# Calculated values of change in volume per atom, distance to the site's neighbours and substitution energy for point defects in crystals that contain palladium

This table collects our PET-OMat-S results for the change in volume per atom, distance to the site's neighbours and substitution energy of 9 point defects in crystals that contain palladium. We run all calculations in UPET 0.3.1.

| crystal | crystal structure | defect | change in volume (%) | mean distance to neighbours (Å) | substitution energy (eV) |
|---|---|---|---|---|---|
| AuPd | R-3m | Pt-doped, +1% biaxial strain in the (0001) plane, cell of 32 atoms | 0.082 | 2.851 | 0.2 |
| Zr2InPd2Sb | I-42d | Ir-doped, cell of 24 atoms | 0.028 | 2.747 | −0.3 |
| MnPd | CsCl type | Cr-doped, cell of 32 atoms | 0.036 | 2.726 | 0.8 |
| PdPt5Si3 | C2 | Au-doped, cell of 36 atoms | 0.709 | 2.752 | 1.2 |
| Zr4Pd3PtSi4 | Pm | Sc-doped, cell of 24 atoms | −0.008 | 3.074 | 0.1 |
| Co2PdPtSi4 | Pm | Au-doped, cell of 32 atoms | 2.257 | 2.652 | 1.8 |
| NiPd | WC type | Au-doped, cell of 36 atoms | 1.442 | 2.751 | −0.1 |
| Pd | fcc | Pt-doped, cell of 27 atoms | −0.023 | 2.788 | −0.1 |
| PdPtSi | half-Heusler | As-doped, cell of 24 atoms | 1.499 | 2.552 | 1.5 |

Crystals with a higher substitution energy mostly have a larger change in volume per atom as well. Cr-doped MnPd and Au-doped NiPd go against this tendency: Cr-doped MnPd has the higher substitution energy (0.8 eV against −0.1 eV), yet its change in volume per atom is smaller, 0.036 % against 1.442 %.

Each defect is neutral, and its energy counts atoms exchanged with the pure elements.